### Values of density, volume per atom and formation energy for crystals that contain boron

The 10 crystals that contain boron below are listed with their density, volume per atom and formation energy, computed by MACE-MPA-0 in MACE.

| crystal | density (g/cm³) | volume per atom (Å³) | formation energy (eV/atom) |
|---|---|---|---|
| LiBC (P6_3/mmc) | 2.15 | 7.67 | −0.4229 |
| Sc5BN6 (R32) | 3.50 | 12.63 | −1.5211 |
| GaIn2BN4 (P3m1) | 6.17 | 12.32 | 0.0447 |
| In3BP2N2 (P-4m2) | 5.42 | 17.05 | 0.0851 |
| NaAl2Ag3B2S8 (C2) | 3.65 | 19.28 | −0.5944 |
| Na7AgB4O10 (P1) | 2.93 | 12.14 | −2.0852 |
| VCrB7C (Pm) | 4.21 | 7.51 | −0.1934 |
| FeCoB (Fmmm) | 7.84 | 8.86 | −0.2722 |
| CrMoB4 (Immm) | 6.33 | 8.37 | −0.3141 |
| B2O3 (Cmc2_1) | 3.05 | 7.58 | −2.5347 |

The formation energy ranges from −2.5347 eV/atom for B2O3 to 0.0851 eV/atom for In3BP2N2. Crystals with a higher density tend to have a higher formation energy. A deviation: FeCoB has density 7.84 g/cm³ and formation energy −0.2722 eV/atom, while In3BP2N2 has density 5.42 g/cm³ and formation energy 0.0851 eV/atom. Although the density of FeCoB is higher, its formation energy is lower.